This table covers degree of spin polarisation near the Fermi level and maximum atomic spin moment for 8 crystals of three elements. The numbers come from calculations. They were run in FLEUR with LDA. The geometries were not relaxed in this step. They had been relaxed with PBEsol before. The mean atomic mass is not a calculated result. It follows from the formula.

\begin{tabular}{lrrrr}
\hline
crystal & structure & degree of spin polarisation (\%) & mean atomic mass (u) & max. spin moment of an atom (μB) \\
\hline
MnFePt6 & P4/mmm & 9.38 & 160 & 3.54 \\
VPtTe4 & P2/m & 42.02 & 126 & 1.36 \\
Fe2NiPt2 & I4mm & 20.67 & 112 & 2.65 \\
SmCuSn & P6\_3mc & 86.05 & 111 & 5.49 \\
GaFe6Ge2 & P-62m & 23.82 & 61 & 1.88 \\
Nd2CuO4 & I4/mmm & 97.51 & 59 & 2.84 \\
MnFe2Ni3 & P2/m & 23.29 & 57 & 2.28 \\
Li4TiH4 & I4/m & 20.74 & 9 & 1.26 \\
\hline
\end{tabular}

- The top value of the degree of spin polarisation near the Fermi level belongs to Nd2CuO4: 97.51 %. The bottom value belongs to MnFePt6: 9.38 %.
- Compare the mean atomic mass with the degree of spin polarisation near the Fermi level. No clear pattern appears.
- Consider the crystals that contain iron. There are 4 of them. On average their degree of spin polarisation near the Fermi level is 19.29 %, against 61.58 % for the others.